For 8 crystals that contain germanium, the net spin moment per atom and Fermi velocity were calculated with PBEsol. The calculations were done in VASP. The table shows the results. The structures used here come from an earlier relaxation with PBE. The calculations did not produce the mean atomic mass. It was worked out from the formula.

| crystal | structure | mean atomic mass (u) | net moment per atom (μB) | mean Fermi velocity (×10⁵ m/s) |
|---|---|---|---|---|
| Fe3Ge | Cu3Au type | 60 | 1.59 | 2.488 |
| Mn2HgGe | Pmmm | 96 | 1.50 | 2.834 |
| FeCo2Ge | Heusler | 62 | 1.38 | 2.754 |
| MnNi2Ge | Heusler | 61 | 0.98 | 4.029 |
| FeGe | P6_3/mmc | 64 | 0.98 | 2.663 |
| FeGe | zinc blende | 64 | 0.95 | 2.041 |
| FeGe | NiAs type | 64 | 0.82 | 3.054 |
| VGe2B | R3m | 52 | 0.79 | 2.773 |

Knowing the net spin moment per atom of a crystal in this table does not help much to guess its Fermi velocity. Of all crystals in the table, MnNi2Ge has the highest Fermi velocity, at 4.029 ×10⁵ m/s. FeGe (zinc blende) has the lowest Fermi velocity, at 2.041 ×10⁵ m/s.